Minimum optical phonon frequency and formation energy across a set of crystals of space group I4/mmm

For this exercise we calculated the minimum optical phonon frequency and formation energy of 15 crystals of space group I4/mmm with PET-MAD-S 1.6, using UPET 0.3.1, and collected the results in the table.

```
crystal    min. optical phonon at Γ (cm⁻¹)  formation energy (eV/atom)
Li2BC2                               245.7                      0.7002
Li4AgBr5                              36.0                     −1.5791
Ge5Te4S                             −154.1                     −0.0073
Ba3Hf2Te7                            −32.7                     −1.4695
SnPb4Te5                             −44.8                     −0.4751
TiAl3                                204.5                     −0.4406
ThGeS                                 80.0                     −1.6295
Na2Li3F5                             −77.7                     −3.0508
Ga3W                                 115.2                      0.1295
TaSi2                                258.4                     −0.3762
TaNb2C3                              −67.2                     −0.7075
ZnSn2H6                             −508.4                      0.5094
GaCu2                                167.3                     −0.0732
Ba3Sn2Te7                            −31.8                     −1.0321
HfTi2N3                              132.3                     −1.9595
```

The minimum optical phonon frequency does not follow the formation energy in any recognisable way in this set. No crystal in the table exceeds Li2BC2 in formation energy (0.7002 eV/atom), and none falls below Na2Li3F5 (−3.0508 eV/atom). The phonon frequencies listed here include negative numbers. These should be read as imaginary frequencies, which mean that this form of the structure is not stable.